**Mean nearest-neighbour distance and density of crystals of space group Pm that contain phosphorus**

I used VASP with PBE to calculate the mean nearest-neighbour distance and density of 17 crystals of space group Pm that contain phosphorus, and the table lists the results. The mean atomic mass is fixed by the formula of each crystal and is therefore not a calculated result.

| crystal | mean nearest-neighbour distance (Å) | density (g/cm³) | mean atomic mass (u) |
|---|---|---|---|
| AlBPN | 1.77 | 2.902 | 21 |
| AlB3Sb2P2 | 2.05 | 4.445 | 46 |
| Al2Ga2AsPN2 | 2.06 | 4.109 | 41 |
| Ga10As4PN5 | 2.13 | 5.332 | 55 |
| Al4GaInB2P8 | 2.21 | 3.086 | 35 |
| Sn3P2N2 | 2.23 | 5.088 | 64 |
| Al8GaInP10 | 2.39 | 2.760 | 36 |
| Al5GaAs2P4 | 2.40 | 3.048 | 40 |
| Al2GaInP4 | 2.40 | 3.398 | 45 |
| Al6Sb2AsP3 | 2.45 | 3.289 | 48 |
| K4Si9Sn3P12 | 2.46 | 2.688 | 41 |
| Ga4SbAs2P | 2.47 | 4.937 | 73 |
| Ta2NbMoP4 | 2.48 | 8.817 | 84 |
| Al5GaSb2As3P | 2.49 | 3.871 | 59 |
| Al2In2SbAs2P | 2.51 | 4.495 | 73 |
| In4Sb2AsP | 2.69 | 5.219 | 101 |
| NaScBi2P2 | 2.89 | 5.901 | 91 |

Crystals with a larger mean nearest-neighbour distance mostly have a higher mean atomic mass as well. The tendency does not hold for Al8GaInP10 and AlB3Sb2P2. The mean nearest-neighbour distance is 2.39 Å for Al8GaInP10 and 2.05 Å for AlB3Sb2P2, so it is larger for Al8GaInP10, whereas the mean atomic mass of Al8GaInP10 (36 u) is lower than that of AlB3Sb2P2 (46 u). K4Si9Sn3P12 and Sn3P2N2 also depart from the tendency. Although the mean nearest-neighbour distance of K4Si9Sn3P12 is larger, at 2.46 Å compared with 2.23 Å for Sn3P2N2, its mean atomic mass (41 u) is lower than that of Sn3P2N2 (64 u). At 2.89 Å, the mean nearest-neighbour distance of NaScBi2P2 is the largest in the set. The smallest mean nearest-neighbour distance belongs to AlBPN, with 1.77 Å.